**Substitution energy and density of states near the Fermi level in a set of phosphorus-doped crystals**

The table below gives the substitution energy and density of states near the Fermi level of 17 phosphorus-doped crystals. I calculated all values with PBE in the unnamed code.

```
crystal,crystal structure,defect,substitution energy (eV),DOS within 0.4 eV of the Fermi level (states/eV per atom)
FeReAs,P-62m,"P-doped, cell of 27 atoms",-1.56,0.778
CrNiAs,P-62m,"P-doped, cell of 27 atoms",-0.92,0.555
CoPdO2,R-3m,"P-doped, cell of 28 atoms",2.83,0.518
TiB,Pnma,"P-doped, cell of 32 atoms",-0.60,0.515
Ta5NbN3,Cm,"P-doped, cell of 27 atoms",3.29,0.425
Ti5C2N3,C2/m,"P-doped, cell of 30 atoms",1.79,0.361
NbMo2CN2,P3m1,"P-doped, cell of 24 atoms",1.03,0.354
HfTa3C4,R-3m,"P-doped, +3% biaxial strain in the (111) plane, cell of 32 atoms",1.07,0.321
NbMo3C2N2,P3m1,"P-doped, cell of 32 atoms",0.32,0.315
ZrTa6C7,R-3m,"P-doped, cell of 42 atoms",1.42,0.311
HfTa2C3,Immm,"P-doped, cell of 30 atoms",1.70,0.289
MoSi3C4,Cm,"P-doped, cell of 32 atoms",1.04,0.253
SiGe2Pb,R3m,"P-doped, cell of 28 atoms",0.53,0.243
TaSi5C6,P3m1,"P-doped, cell of 48 atoms",1.50,0.195
Ta2PdSe3S3,–,"P-doped, sheet, cell of 27 atoms",1.22,0.192
Si5GeC4,Imm2,"P-doped, cell of 30 atoms",1.04,0.103
Si9C,I-4m2,"P-doped, cell of 50 atoms",-0.03,0.100
```

Sorting the crystals by density of states near the Fermi level does not bring their substitution energies into any recognizable pattern.

The energies listed are those of neutral defects, where atoms are exchanged with the pure elements.